# Crystals of three elements: minimum optical phonon frequency, birefringence and maximum zone-centre phonon frequency without LO shift

The table lists the minimum optical phonon frequency, birefringence and maximum zone-centre phonon frequency without LO shift of 8 crystals of three elements, calculated with r2SCAN in the unnamed plane-wave code.

```
crystal                    min. optical phonon at Γ (cm⁻¹)  birefringence, extraordinary less ordinary index  max. phonon at Γ, no LO shift (cm⁻¹)
LiGaSe2 (I-42d)                                         76                                            0.0846                                 339.8
Si7SnC8 (P3m1)                                          81                                            0.0791                                 960.9
LiGaS2 (I-42d)                                         122                                            0.0629                                 379.5
Al5InN6 (P31m)                                         177                                            0.0471                                 775.3
Sr3Ta2O8 (R-3m)                                       -102                                            0.0333                                 902.0
Na3SbSe4 (I-43m)                                        55                                            0.0000                                 253.9
RbCaF3 (cubic perovskite)                               65                                            0.0000                                 416.9
ZnGeO3 (R-3)                                           132                                           -0.0429                                 708.0
```

Of all entries, Si7SnC8 has the highest maximum zone-centre phonon frequency without LO shift, at 960.9 cm⁻¹, and Na3SbSe4 the lowest, at 253.9 cm⁻¹. The maximum zone-centre phonon frequency without LO shift and the minimum optical phonon frequency appear to be unrelated for the crystals listed here. In the phonon table, imaginary frequencies are listed as negative values. A negative entry indicates that the structure is not stable in this form.